**Longitudinal speed of sound and minimum optical phonon frequency of crystals of space group Cm**

The longitudinal speed of sound and minimum optical phonon frequency in the following table were computed in UPET 0.3.1 with PET-OMat-S, for 11 crystals of space group Cm.

```
crystal      longitudinal speed of sound (km/s)  min. optical phonon at Γ (cm⁻¹)
Nb3CrC2N2                                   8.3                              174
Ta5NbN6                                     6.5                              155
LuScC3N6                                    6.4                              111
TaAl2SbO8                                   7.1                              101
ZrHf5CN5                                    6.0                               98
CrNi10W                                     5.5                               90
YInB2N4                                     5.9                               84
TaAl6Cu2Mo2                                 5.7                               84
Nb3Co6PtW3                                  5.3                               69
Sc2FeSbO6                                   4.9                               65
MgPb4SeS4                                   3.5                               40
```

Looking down the columns, the crystals with the higher minimum optical phonon frequency usually also have the higher longitudinal speed of sound. CrNi10W and YInB2N4 go against this. The minimum optical phonon frequency of CrNi10W is higher (90 cm⁻¹ against 84 cm⁻¹), but its longitudinal speed of sound is lower than that of YInB2N4 (5.5 km/s against 5.9 km/s). If you separate the 5 crystals that contain nitrogen from the others, the mean minimum optical phonon frequency comes to 124 cm⁻¹ for them and 75 cm⁻¹ for the rest. Nb3CrC2N2 has the highest minimum optical phonon frequency in the table, 174 cm⁻¹, and MgPb4SeS4 the lowest, 40 cm⁻¹.

Calculations of this kind don't show whether all of these crystals can be made, and some of them exist only on paper.